Elastic constant C13, elastic constant C33 and shear modulus of crystals that contain zinc from calculation

The table lists 12 crystals that contain zinc with their elastic constant C13, elastic constant C33 and shear modulus, calculated with PBEsol in Quantum ESPRESSO.

```
crystal	structure	C13 (GPa)	C33 (GPa)	shear modulus (GPa)
Zn2TeS	R3m	37	116	27
SrZnAsF	P4/nmm	38	80	34
CaZn2P2	P-3m1	37	131	49
KZn2BO3F2	R32	8	7	13
ZnS	R3m	47	148	34
ZnGeN2	R-3m	95	422	102
Zn2CdSe3	P3m1	40	109	22
Zn2CdBr4F2	I4/mmm	16	120	15
ZnBeTeSe	R3m	33	127	34
Zn2CdTe3	P3m1	30	87	20
Zn2CdHgS4	R3m	48	124	22
ZnBeCdTe3	P3m1	31	100	22
```

Of all entries, ZnGeN2 has the highest shear modulus (102 GPa) and KZn2BO3F2 has the lowest (13 GPa). Crystals with a higher elastic constant C33 mostly have a higher shear modulus as well. Zn2CdBr4F2 and SrZnAsF go against this tendency: Zn2CdBr4F2 has the higher elastic constant C33 (120 GPa against 80 GPa), yet its shear modulus, 15 GPa, is lower than that of SrZnAsF, 34 GPa. The 5 crystals that contain cadmium have a mean shear modulus of 20 GPa, the others one of 42 GPa.